Electron affinity and minimum direct gap of sheets that contain sulfur

I calculated the electron affinity and minimum direct gap of 14 sheets that contain sulfur with r2SCAN, using VASP 6.6.1, and the table lists the results. Before these calculations I relaxed the crystal structures with a different method, PBE+D3(BJ).

```
crystal                              form  electron affinity (eV)  minimum direct gap (eV)
ZrSnS4                       single layer                    6.28                    1.275
Ti2SeS3                      single layer                    5.87                    0.740
Hf3TiS8                          3 layers                    5.61                    0.878
SnS2                  parallel, S over Sn                    5.39                    1.890
Zr2Hf2Se3S5                      2 layers                    5.30                    0.911
SnSeS                            3 layers                    5.28                    1.303
Ta2ZnS4                      single layer                    5.20                    1.106
HfS3                         single layer                    4.78                    1.522
Pd3P2S8                          3 layers                    4.76                    1.898
InS          turned 180°, S over a hollow                    4.53                    1.831
Mo2SeS3                          2 layers                    4.47                    1.625
MoS2         turned 180°, S over a hollow                    4.23                    1.879
GeS2                         single layer                    4.01                    2.053
GaS                              4 layers                    3.93                    2.312
```

On the whole, the electron affinity is smaller where the minimum direct gap is larger. SnS2 has a larger minimum direct gap than HfS3 (1.890 eV against 1.522 eV), yet its electron affinity is larger: 5.39 eV against 4.78 eV.

Likewise, ZrSnS4 runs against the tendency when set beside Hf3TiS8: its minimum direct gap is larger (1.275 eV against 0.878 eV), while its electron affinity is larger (6.28 eV against 5.61 eV). A near match in minimum direct gap (1.890 eV for SnS2, 1.879 eV for MoS2) does not bring a match in electron affinity, which is 5.39 eV and 4.23 eV respectively.